### Calculated density of states near the Fermi level and Fermi velocity for crystals of two elements

Below are density of states near the Fermi level and Fermi velocity of 12 crystals of two elements. None of the values is measured. They were computed in VASP with r2SCAN. All crystal structures come from an earlier relaxation with PBEsol. The mean atomic mass is not a calculated result. It follows from the formula.

| crystal | mean atomic mass (u) | DOS within 0.2 eV of the Fermi level (states/eV per atom) | mean Fermi velocity (×10⁵ m/s) |
|---|---|---|---|
| IrRu (P4/mmm) | 146.64 | 0.9 | 7.207 |
| Ag2Bi (R-3m) | 141.57 | 0.3 | 11.590 |
| CuIr (NiAs type) | 127.88 | 1.2 | 3.159 |
| SbTe (NiAs type) | 124.68 | 0.5 | 9.766 |
| Ce3Ga (Cu3Au type) | 122.52 | 1.8 | 2.012 |
| AlTl (Cmmm) | 115.68 | 0.4 | 14.242 |
| PtSi (wurtzite) | 111.58 | 0.3 | 9.796 |
| FeTe (NiAs type) | 91.72 | 0.8 | 3.402 |
| YZn (CsCl type) | 77.14 | 0.9 | 3.792 |
| Cu3Ru (P-6m2) | 72.93 | 0.7 | 4.757 |
| NiGe (zinc blende) | 65.66 | 0.5 | 8.216 |
| Ni2Si (I4/mmm) | 48.49 | 0.4 | 6.893 |

The trend is negative. A higher density of states near the Fermi level usually comes with a lower Fermi velocity. The trend fails for IrRu and Cu3Ru. By density of states near the Fermi level, IrRu is ahead: 0.9 states/eV per atom against 0.7 states/eV per atom. By Fermi velocity, the result is higher for IrRu: 7.207 ×10⁵ m/s against 4.757 ×10⁵ m/s. SbTe and Ni2Si form another exception. SbTe has the higher density of states near the Fermi level, at 0.5 states/eV per atom against 0.4 states/eV per atom. Yet its Fermi velocity is higher, at 9.766 ×10⁵ m/s against 6.893 ×10⁵ m/s.